The following table gives defect formation energy and maximum shift of a host atom for 13 point defects in crystals that contain indium. These are calculated values, obtained with VASP 6.6.1 at the PBE level.

```
crystal,crystal structure,defect,defect formation energy (eV),max. shift of a host atom (Å)
Ga2In3As4P,R3m,"In vacancy (next to 3 As and 1 P), cell of 29 atoms",3.00,0.41
In3SbP2,C222,"In interstitial, cell of 25 atoms",2.09,0.39
In3Sb2P,P3m1,"Sb vacancy (site 1 of 2), cell of 23 atoms",1.92,0.99
Al5Ga2InN8,P-42m,"Ga-on-Al antisite (site 2 of 2), cell of 32 atoms",1.88,0.05
InPt5As,P4/mmm,"As-on-In antisite, cell of 28 atoms",1.85,0.03
CaZrIn3Sn3,P4mm,"Sn interstitial, cell of 33 atoms",1.68,1.40
Sc2In,P6_3/mmc,"Sc vacancy (11-fold site), cell of 35 atoms",1.27,0.11
Mg2In3Ag3,P-6m2,"Ag interstitial, cell of 25 atoms",1.02,1.63
LiIn2Pt,Heusler,"Li vacancy, cell of 31 atoms",0.32,0.09
InCuSn2O6,R3,"Cu vacancy, cell of 39 atoms",0.14,0.13
In2AsP,R3m,"P-on-As antisite, cell of 28 atoms",0.00,0.07
GaInSb2,P-4m2,"Ga-on-In antisite, cell of 32 atoms",-0.09,0.13
AlInSbAs,R3m,"As-on-Sb antisite, cell of 28 atoms",-0.38,0.15
```

No clear trend links maximum shift of a host atom with defect formation energy across these crystals. At the top of the range for maximum shift of a host atom is the Ag interstitial in Mg2In3Ag3, with 1.63 Å. At the bottom is the As-on-In antisite in InPt5As, with 0.03 Å. All defects are taken as neutral. Energies refer to exchange of atoms with the pure elements.